# Crystals that contain lithium: volume per atom and band gap

The table below lists the volume per atom and band gap of 13 crystals that contain lithium, all calculated with WC in SIESTA.

```
crystal              volume per atom (Å³)  band gap (eV)
Na5Li3 (Im-3m)                      30.61          0.000
LiAl3Ag2Te6 (P31m)                  26.73          0.174
Li2HgPb (P6_3/mmc)                  22.58          0.000
Li13Sn5 (P-3m1)                     17.82          0.000
LiCoSe2 (R-3m)                      16.83          0.338
LiPt2 (cubic Laves)                 16.59          0.000
LiAu3 (Cu3Au type)                  16.01          0.000
Li2Ag (P6/mmm)                      15.67          0.000
LiAg (I4_1/amd)                     15.65          0.000
Li2CuSb (F-43m)                     15.63          0.464
Li3P (P6_3/mmc)                     14.84          0.708
LiGaO2 (I4_1/amd)                    8.90          3.044
LiO (Pnma)                           8.28          1.801
```

Crystals with a larger volume per atom tend to have a smaller band gap. One exception is LiAl3Ag2Te6. Its volume per atom of 26.73 Å³ is larger than the 16.59 Å³ of LiPt2, but its band gap, at 0.174 eV, is larger than that of LiPt2, at 0.000 eV. LiCoSe2 and LiAg also go against the trend. Although LiCoSe2 has the larger volume per atom of the two (16.83 Å³ versus 15.65 Å³), the band gap of LiCoSe2 is larger: 0.338 eV, compared with 0.000 eV for LiAg. The largest volume per atom belongs to Na5Li3 (30.61 Å³), while LiO has the smallest (8.28 Å³).